A look at the minimum optical phonon frequency and volume per atom of crystals that contain aluminium

For this comparison I took 20 crystals that contain aluminium and calculated their minimum optical phonon frequency and volume per atom with LDA, using CP2K.

| crystal | structure | min. optical phonon at Γ (cm⁻¹) | volume per atom (Å³) |
|---|---|---|---|
| Sc2AlN3 | Immm | 145.18 | 10.032 |
| AlNi3C | Pm-3m | 105.20 | 10.056 |
| VAlFe2 | Heusler | 244.37 | 10.869 |
| AlGaIn2O6 | P-6m2 | 90.90 | 11.050 |
| Sc2AlN3 | I-4m2 | 174.32 | 12.577 |
| InAlN2 | R3m | 143.22 | 12.650 |
| Ti3AlN | Pm-3m | 119.25 | 13.284 |
| Al2Ni | antifluorite | 282.47 | 14.291 |
| AlBP2 | P-4m2 | 189.32 | 15.360 |
| AlGa | Cmcm | −55.15 | 17.572 |
| Al3AsP2 | I-4m2 | 106.21 | 20.748 |
| AlGaCu2Se4 | I-4 | 66.91 | 20.986 |
| Al2GaAs2P | I-4m2 | 80.53 | 21.482 |
| AlGa2As3 | P3m1 | 56.03 | 22.248 |
| GaAlAs2 | P-4m2 | 82.32 | 22.271 |
| Al4SbAs2P | P3m1 | 48.73 | 23.142 |
| Al2GaSb2P | P3m1 | 46.00 | 25.235 |
| AlGa4Sb5 | Imm2 | 46.59 | 27.909 |
| Al2InSb3 | I-4m2 | 47.19 | 30.052 |
| InAlSb2 | P-4m2 | 50.09 | 30.903 |

As a rule of thumb, the volume per atom and the minimum optical phonon frequency pull in opposite directions here: where the volume per atom is larger, the minimum optical phonon frequency tends to be lower. The rule does not hold for Al2Ni compared with AlNi3C. Its volume per atom is larger (14.291 Å³ versus 10.056 Å³), but its minimum optical phonon frequency is higher (282.47 cm⁻¹ versus 105.20 cm⁻¹). Of all the crystals in the table, InAlSb2 has the largest volume per atom, 30.903 Å³. The smallest volume per atom, 10.032 Å³, belongs to Sc2AlN3 (Immm). The 5 crystals that contain antimony have a mean volume per atom of 27.448 Å³, the others one of 15.698 Å³. For VAlFe2 and AlGaIn2O6, the volumes per atom of 10.869 Å³ and 11.050 Å³ are practically the same, while the minimum optical phonon frequencies of 244.37 cm⁻¹ and 90.90 cm⁻¹ differ clearly. With LDA, volumes usually come out slightly smaller than measured ones, which makes the densities slightly too high. I list imaginary frequencies as negative numbers in the table. Wherever one appears, the structure is not stable as it stands.